Computed energy of the first bright exciton and exciton binding energy for a set of crystals that contain oxygen

I calculated the energy of the first bright exciton and exciton binding energy of 17 crystals that contain oxygen with G0W0+BSE, using VASP, and the values are collected below. The crystal structures had been relaxed with HSE06 before these calculations. I list the mean atomic mass for reference. It comes from the formula, not from the calculations.

| crystal | structure | first bright exciton (eV) | mean atomic mass (u) | binding energy of the lowest direct exciton (eV) |
|---|---|---|---|---|
| Na4InBH8Cl2O8 | P-4m2 | 5.86 | 18 | 1.3 |
| TiSi3O8 | P3m1 | 5.53 | 22 | 2.5 |
| Li3NbO4 | I-43m | 5.33 | 22 | 1.3 |
| TiSiO4 | P6_3mc | 5.86 | 23 | 2.1 |
| GeCO4 | I-4 | 7.54 | 25 | 1.6 |
| Na2InH4BrO4 | P4/nmm | 5.12 | 26 | 1.2 |
| TiO2 | Pnma | 3.69 | 27 | 0.5 |
| TiO2 | P6_3/mmc | 5.33 | 27 | 1.1 |
| LiNbO3 | R3c | 5.19 | 30 | 0.7 |
| TiGeO4 | I-4 | 5.87 | 31 | 2.3 |
| NaNbO3 | cubic perovskite | 3.72 | 33 | 0.3 |
| GeO2 | I-42d | 6.00 | 35 | 1.2 |
| Zr3TiO8 | I-42m | 4.96 | 37 | 0.5 |
| Sc3Ga3WO12 | R3 | 4.74 | 38 | 1.0 |
| ScAgO2 | R-3m | 3.81 | 46 | 0.4 |
| Ti2SnPbO6 | I4mm | 3.57 | 52 | 0.4 |
| Ta2O5 | C2/m | 4.97 | 63 | 0.8 |

Most crystals with a larger exciton binding energy also have a higher energy of the first bright exciton. TiSi3O8 and GeO2 go against this. TiSi3O8 has the larger exciton binding energy of the two (2.5 eV against 1.2 eV), but its energy of the first bright exciton of 5.53 eV is lower than the 6.00 eV of GeO2. The 3 crystals that contain germanium have a mean exciton binding energy of 1.7 eV, the others one of 1.0 eV. TiSi3O8 has the largest exciton binding energy in the table (2.5 eV), and NaNbO3 has the smallest exciton binding energy (0.3 eV).